The ionisation energy, electron affinity and band gap of 8 sheets that contain tin were determined by LDA calculations in VASP and are presented below. All calculations were performed on structures previously relaxed at the r2SCAN+D3(BJ) level.

```
crystal            form  ionisation energy (eV)  electron affinity (eV)  band gap (eV)
Pt2Sn3S10      2 layers                     6.5                   5.046           1.43
Sn3TeSe8   single layer                     5.8                   5.474           0.34
SnSeS      single layer                     6.4                   5.483           0.88
Sn2SeS3    single layer                     6.4                   5.532           0.86
SnPbI6     single layer                     6.4                   5.573           0.81
ZrSn2S6    single layer                     6.8                   5.938           0.85
HfSn3S8        3 layers                     6.8                   6.103           0.73
ZrSnS4     single layer                     6.7                   6.525           0.19
```

Separating the 3 crystals that contain selenium from the rest gives mean ionisation energy values of 6.2 eV and 6.6 eV, respectively. A higher ionisation energy is, for the most part, accompanied by a larger electron affinity. A counterexample is given by Pt2Sn3S10 and SnSeS. With an ionisation energy of 6.5 eV, Pt2Sn3S10 exceeds SnSeS (6.4 eV) in this respect, but its electron affinity, 5.046 eV, is smaller than the 5.483 eV found for SnSeS.